Results for crystals of three elements: volume per atom, formation energy and density

Values of volume per atom, formation energy and density for 11 crystals of three elements are given below. They were calculated with VASP at the r2SCAN level. Mean atomic masses are given from the formula and are not calculation results.

```
crystal,structure,mean atomic mass (u),volume per atom (Å³),formation energy (eV/atom),density (g/cm³)
CaMg2S3,P-3m1,31,19.31,-1.9123,2.649
LiAsO3,R-3,26,9.46,-1.7751,4.561
YAl5N6,C2/m,26,9.36,-1.3984,4.552
KLi2Sb,Heusler,44,23.29,-0.6355,3.114
Ti5Pt3Si8,Pm,66,14.71,-0.6017,7.401
YCdGe,P6_3/mmc,91,22.21,-0.5201,6.827
Hg5TeS4,I-4m2,126,27.91,-0.1762,7.490
NaBC,P6_3/mmc,15,9.45,-0.1685,2.682
NiCu5Sn2,Amm2,77,13.78,0.0002,9.245
Tl3Se3N,R3m,123,26.64,0.0505,7.695
Ge12SnC3,Pm,64,19.05,0.4547,5.592
```

In most cases, the crystal with the higher density also has the higher mean atomic mass. An exception: LiAsO3 has a higher density than KLi2Sb (4.561 g/cm³ against 3.114 g/cm³), yet its mean atomic mass of 26 u is lower than the 44 u of KLi2Sb. Density equals mean atomic mass over volume per atom. For KLi2Sb the mass is larger, but the volume per atom is also larger: 23.29 Å³ compared with 9.46 Å³ for LiAsO3. The volume wins, so KLi2Sb is less dense. Another case is NiCu5Sn2 compared with Hg5TeS4. NiCu5Sn2 has the higher density of the two, 9.245 g/cm³, while Hg5TeS4 has 7.490 g/cm³. However, the mean atomic mass of NiCu5Sn2 is 77 u, which is lower than the value for Hg5TeS4, 126 u. Hg5TeS4 is less dense than NiCu5Sn2 even though its atoms are heavier. This is because its atoms take up more room, at 27.91 Å³ per atom against 13.78 Å³. Of all crystals listed, NiCu5Sn2 has the highest density (9.245 g/cm³) and CaMg2S3 the lowest (2.649 g/cm³). Ti5Pt3Si8 and Hg5TeS4 are close in density (7.401 g/cm³, 7.490 g/cm³) but not in mean atomic mass (66 u, 126 u).